# Computed distance to the site's neighbours, maximum atomic spin moment and change in volume per atom for phosphorus-doped crystals

Here are the distance to the site's neighbours, maximum atomic spin moment and change in volume per atom of 10 phosphorus-doped crystals. None of these values is taken from experiment: each comes from my own r2SCAN calculation in the unnamed plane-wave code.

```
crystal     crystal structure                     defect  mean distance to neighbours (Å)  max. spin moment of an atom (μB)  change in volume (%)
TiV3O8                   Cmmm  P-doped, cell of 24 atoms                            2.340                              1.05                 14.17
Ba2LaNbO6                C2/m  P-doped, cell of 40 atoms                            2.538                              0.50                  3.28
MgWO4                    P2/c  P-doped, cell of 24 atoms                            1.737                              0.36                 11.46
MnCN2                    R-3m  P-doped, cell of 32 atoms                            1.614                              4.38                  3.96
CsBe2BO3F2                R32  P-doped, cell of 36 atoms                            1.826                              0.21                  4.21
Ga2Te3                 I4_1md  P-doped, cell of 30 atoms                            2.354                              0.46                 −0.77
BiVO4                I4_1/amd  P-doped, cell of 36 atoms                            2.221                              0.43                  6.21
MoO3                   P2_1/c  P-doped, cell of 32 atoms                            1.541                              0.51                  0.01
Y2Ti2O7                 Fd-3m  P-doped, cell of 44 atoms                            2.397                              0.37                  4.83
GaAgO2                 Pna2_1  P-doped, cell of 32 atoms                            2.296                              0.24                  2.18
```

Among these crystals, the change in volume per atom of P-doped TiV3O8 is largest, at 14.17 %, while that of P-doped Ga2Te3 is smallest, at −0.77 %. The maximum atomic spin moment and the change in volume per atom do not appear to be related in any clear way here.